Listed here are 9 crystals that contain germanium with their mean nearest-neighbour distance and Debye temperature. All values were calculated with PET-OMat-S in UPET 0.3.1.

| crystal | structure | mean nearest-neighbour distance (Å) | elastic Debye temperature (K) |
|---|---|---|---|
| Si3GeC2 | C222_1 | 2.0043 | 750 |
| Co3PdSi3Ge | Pm | 2.3189 | 460 |
| Ni3IrSi3Ge | Pm | 2.3343 | 408 |
| NiPdSiGe | Pm | 2.3840 | 356 |
| CoNiSi2Ge2 | R3m | 2.3827 | 335 |
| Si10GeSn8C | P1 | 2.3752 | 314 |
| ZrCoGe2 | Pmc2_1 | 2.4976 | 311 |
| Cu2GeSe2S | Cmc2_1 | 2.3285 | 275 |
| GePbTeSe | P4/mmm | 3.0476 | 199 |

At 750 K, the Debye temperature of Si3GeC2 is the highest in the table, while GePbTeSe has the lowest, 199 K. There is a tendency for the Debye temperature to be lower where the mean nearest-neighbour distance is larger. This does not hold for NiPdSiGe and Cu2GeSe2S. The mean nearest-neighbour distance of NiPdSiGe is larger (2.3840 Å against 2.3285 Å), while its Debye temperature is higher (356 K against 275 K).